Using SIESTA and PBEsol, we calculated the defect formation energy and density of states near the Fermi level for 17 point defects in crystals that contain aluminium, and the table shows the results.

```json
[
  {"crystal": "Ti3Al5Co4", "crystal structure": "Pm", "defect": "Al-on-Ti antisite (site 2 of 3), cell of 24 atoms", "defect formation energy (eV)": 0.720, "DOS within 0.4 eV of the Fermi level (states/eV per atom)": 0.682},
  {"crystal": "AlB2PN2", "crystal structure": "Imm2", "defect": "N vacancy (next to 4 B), cell of 29 atoms", "defect formation energy (eV)": 4.809, "DOS within 0.4 eV of the Fermi level (states/eV per atom)": 0.208},
  {"crystal": "Al2Ga", "crystal structure": "C2/m", "defect": "Ga-on-Al antisite (next to 6 Al and 6 Ga), cell of 36 atoms", "defect formation energy (eV)": 0.045, "DOS within 0.4 eV of the Fermi level (states/eV per atom)": 0.397},
  {"crystal": "TiAlCu6", "crystal structure": "Pmm2", "defect": "Cu-on-Al antisite, cell of 32 atoms", "defect formation energy (eV)": 0.953, "DOS within 0.4 eV of the Fermi level (states/eV per atom)": 0.471},
  {"crystal": "Ti3Al5", "crystal structure": "Pmmm", "defect": "Ti vacancy (next to 10 Al and 2 Ti), cell of 31 atoms", "defect formation energy (eV)": 1.018, "DOS within 0.4 eV of the Fermi level (states/eV per atom)": 0.622},
  {"crystal": "Zr3AlIn2", "crystal structure": "P4/mmm", "defect": "H interstitial, cell of 25 atoms", "defect formation energy (eV)": -0.328, "DOS within 0.4 eV of the Fermi level (states/eV per atom)": 0.646},
  {"crystal": "ZrAl3", "crystal structure": "I4/mmm", "defect": "Zr-on-Al antisite (site 2 of 3), cell of 32 atoms", "defect formation energy (eV)": 0.219, "DOS within 0.4 eV of the Fermi level (states/eV per atom)": 0.317},
  {"crystal": "Al4PN3", "crystal structure": "P3m1", "defect": "N vacancy (site 1 of 3), cell of 31 atoms", "defect formation energy (eV)": 4.634, "DOS within 0.4 eV of the Fermi level (states/eV per atom)": 0.142},
  {"crystal": "BaAl9Fe2", "crystal structure": "P6/mmm", "defect": "Ba interstitial, cell of 25 atoms", "defect formation energy (eV)": 4.586, "DOS within 0.4 eV of the Fermi level (states/eV per atom)": 0.411},
  {"crystal": "Hf5NbAl2C4", "crystal structure": "P3m1", "defect": "C interstitial, cell of 37 atoms", "defect formation energy (eV)": 0.650, "DOS within 0.4 eV of the Fermi level (states/eV per atom)": 0.283},
  {"crystal": "TaAl7CuMo2", "crystal structure": "Cm", "defect": "Mo vacancy (next to 9 Al and 3 Cu), cell of 32 atoms", "defect formation energy (eV)": 0.934, "DOS within 0.4 eV of the Fermi level (states/eV per atom)": 0.419},
  {"crystal": "SrAl2Si2", "crystal structure": "P-3m1", "defect": "Al-on-Si antisite, cell of 30 atoms", "defect formation energy (eV)": 1.288, "DOS within 0.4 eV of the Fermi level (states/eV per atom)": 0.219},
  {"crystal": "Ti3AlO6", "crystal structure": "R3", "defect": "Ti vacancy (site 3 of 3), cell of 39 atoms", "defect formation energy (eV)": 1.938, "DOS within 0.4 eV of the Fermi level (states/eV per atom)": 0.520},
  {"crystal": "AlRu", "crystal structure": "R-3m", "defect": "Ru vacancy, −1.5% biaxial strain in the (111) plane, cell of 31 atoms", "defect formation energy (eV)": 1.656, "DOS within 0.4 eV of the Fermi level (states/eV per atom)": 0.702},
  {"crystal": "Al2Au", "crystal structure": "I4/mcm", "defect": "Al-on-Au antisite, cell of 24 atoms", "defect formation energy (eV)": 0.941, "DOS within 0.4 eV of the Fermi level (states/eV per atom)": 0.310},
  {"crystal": "Al7Co", "crystal structure": "P-6m2", "defect": "Co-on-Al antisite (site 4 of 4), cell of 32 atoms", "defect formation energy (eV)": -0.084, "DOS within 0.4 eV of the Fermi level (states/eV per atom)": 0.499},
  {"crystal": "LiAl", "crystal structure": "R-3m", "defect": "Li-on-Al antisite, +2% biaxial strain in the (111) plane, cell of 32 atoms", "defect formation energy (eV)": -0.456, "DOS within 0.4 eV of the Fermi level (states/eV per atom)": 0.178}
]
```

Of all the crystals here, the Ru vacancy in AlRu has the highest density of states near the Fermi level (0.702 states/eV per atom) and the N vacancy in Al4PN3 the lowest (0.142 states/eV per atom). In this table, defect formation energy and density of states near the Fermi level show no clear connection. For these defects, which are neutral, the energies are given for atoms exchanged with the pure elements.